**Computed mean nearest-neighbour distance and elastic constant C13 across crystals with the wurtzite structure**

Table of mean nearest-neighbour distance and elastic constant C13, calculated with CHGNet 0.3.0 in the chgnet package, covering 12 crystals with the wurtzite structure.

\begin{tabular}{lrr}
\hline
crystal & mean nearest-neighbour distance (Å) & C13 (GPa) \\
\hline
ZnSe & 2.485 & 28.73 \\
InP & 2.579 & 30.34 \\
MgS & 2.467 & 30.58 \\
CuCl & 2.325 & 42.98 \\
ZnS & 2.362 & 49.69 \\
InN & 2.187 & 66.97 \\
CdO & 2.231 & 77.49 \\
ZnO & 2.003 & 91.17 \\
BP & 1.964 & 133.05 \\
AlN & 1.903 & 161.97 \\
GaN & 1.965 & 176.98 \\
WN & 2.041 & 214.76 \\
\hline
\end{tabular}

- Range of mean nearest-neighbour distance: from 1.903 Å for AlN up to 2.579 Å for InP.
- Where the elastic constant C13 is higher, the mean nearest-neighbour distance tends to be smaller.
- WN goes against this: its elastic constant C13 is higher than that of BP (214.76 GPa against 133.05 GPa), yet its mean nearest-neighbour distance of 2.041 Å is larger than the 1.964 Å of BP.